The table below gives calculated formation energies for 8 crystals that contain niobium, obtained with PBEsol as implemented in VASP. The column giving mean atomic mass is obtained from each formula and is not an outcome of the calculations.

| crystal | structure | formation energy (eV/atom) | mean atomic mass (u) |
|---|---|---|---|
| Ca2ScNbO6 | I4/m | -3.2152 | 31.40 |
| ZrTi3NbN5 | I4mm | -1.7701 | 39.78 |
| NbSbO4 | Cmmm | -2.0508 | 46.44 |
| LaNb2AgO7 | I-4m2 | -2.6239 | 49.51 |
| Ta3NbSi4C8 | I-4m2 | 0.2180 | 52.76 |
| Ta5NbFe2S12 | P321 | -1.1246 | 74.70 |
| NbAs | rock salt | -0.2830 | 83.91 |
| Nb5W | P2/m | -0.0191 | 108.06 |

Ta3NbSi4C8 has the highest formation energy of all entries, at 0.2180 eV/atom. At the other end is Ca2ScNbO6, with -3.2152 eV/atom. Sorting the table by mean atomic mass shows that the formation energy is mostly higher where the mean atomic mass is higher, though not in every case.

One counter-example is LaNb2AgO7, whose mean atomic mass of 49.51 u is higher than the 39.78 u of ZrTi3NbN5. Even so, its formation energy is lower, at -2.6239 eV/atom compared with -1.7701 eV/atom. Splitting the table, the 3 crystals that contain oxygen average -2.6300 eV/atom in formation energy, and the remainder -0.5958 eV/atom.